# Films with (100) faces: work function and density of states near the Fermi level

Listed below are 11 films with (100) faces together with their work function and density of states near the Fermi level, as calculated in CP2K at the PBE level. The crystal structures had been relaxed beforehand with a different method, PBEsol.

```
crystal          crystal structure    film  work function (eV)  DOS within 0.2 eV of the Fermi level (states/eV per atom)
GaPt2Sb(100)                Pmn2_1   3.8 Å               4.292                                                       0.58
TiW4(100)                     C2/m   6.4 Å               4.376                                                       1.19
LaRu2As2(100)               I4/mmm   8.4 Å               4.015                                                       0.69
Li2Au5(100)                   C2/m   4.7 Å               4.921                                                       0.22
InNi2Sb(100)                Pmn2_1   7.6 Å               4.402                                                       0.54
NiPdSi2(100)                Pmn2_1  10.2 Å               4.736                                                       0.37
TiTa2Nb2N5(100)               C2/m   6.9 Å               3.269                                                       0.43
WMoN(100)                    I-4m2   6.3 Å               3.977                                                       0.61
HfCoNiSi2(100)               I-4m2   5.5 Å               4.595                                                       0.99
CaSb2(100)                    Cmcm   9.1 Å               3.634                                                       0.43
MoAs2(100)                    C2/m  11.9 Å               4.529                                                       0.58
```

We find no clear pattern linking the density of states near the Fermi level to the work function in this set.